Calculations with PBEsol, run in the unnamed plane-wave code, supply the change in volume per atom, substitution energy, distance to the site's neighbours and density of states near the Fermi level of the 7 zirconium-doped crystals in the table.

| crystal | crystal structure | defect | change in volume (%) | substitution energy (eV) | mean distance to neighbours (Å) | DOS within 0.4 eV of the Fermi level (states/eV per atom) |
|---|---|---|---|---|---|---|
| Ni | fcc | Zr-doped, cell of 27 atoms | 3.26 | -0.920 | 2.522 | 1.480 |
| TiSi2 | P6_222 | Zr-doped, cell of 27 atoms | 2.10 | 0.340 | 2.726 | 0.420 |
| Rh | fcc | Zr-doped, cell of 27 atoms | 1.60 | -2.197 | 2.694 | 1.300 |
| WMoSi2Ge2 | Amm2 | Zr-doped, cell of 36 atoms | 1.56 | -0.344 | 2.707 | 0.252 |
| TiB2 | P6/mmm | Zr-doped, cell of 54 atoms | 1.28 | 0.674 | 2.411 | 0.134 |
| Nb2C | CdI2 type | Zr-doped, cell of 27 atoms | 0.89 | 0.021 | 2.257 | 0.539 |
| Sc5Si3 | P6_3/mcm | Zr-doped, cell of 48 atoms | 0.02 | 0.048 | 2.820 | 0.713 |

Across the table, the distance to the site's neighbours and the substitution energy appear unrelated.

The defect energies refer to neutral defects, with atoms exchanged with the pure elements.